### Calculated minimum optical phonon frequency and Poisson's ratio for crystals that contain molybdenum

What follows is a table of 16 crystals that contain molybdenum. The minimum optical phonon frequency and Poisson's ratio in it were calculated at the PET-OMat-S level with UPET.

```
crystal      structure  min. optical phonon at Γ (cm⁻¹)  Poisson's ratio
Pt2MoSnS8         C2/m                              −94             0.27
Ti2NbMoSi8        Pmm2                               56             0.30
V3Mo2N5           R-3m                               69             0.35
ZrFe3Mo3Ge6       Cmm2                               85             0.27
Al5RhMo2        P4/mmm                               87             0.31
W3Mo5N8           C2/m                               88             0.24
VCrMo4N6          P3m1                               98             0.23
TaCo3Ni3Mo          Pm                              108             0.30
HfMo2N3           C2/m                              117             0.25
Ta3WMo3            R3m                              123             0.34
WMoSi4            Cmme                              124             0.20
Nb7MoN8           Pmm2                              128             0.27
Ta2Mo2Si7Ge       Imm2                              131             0.19
NbCo6Mo         P4/mmm                              146             0.27
AlCu2Mo         P4/mmm                              151             0.31
TiCoNiMo         F-43m                              179             0.35
```

There is no clear trend linking Poisson's ratio and minimum optical phonon frequency among the entries here. Among the 3 crystals that contain cobalt, the mean minimum optical phonon frequency is 144 cm⁻¹. The remaining crystals give 89 cm⁻¹.

The phonon frequencies are listed below. Where a value is negative, it stands for an imaginary frequency, which tells us that the structure is not stable in the form given here.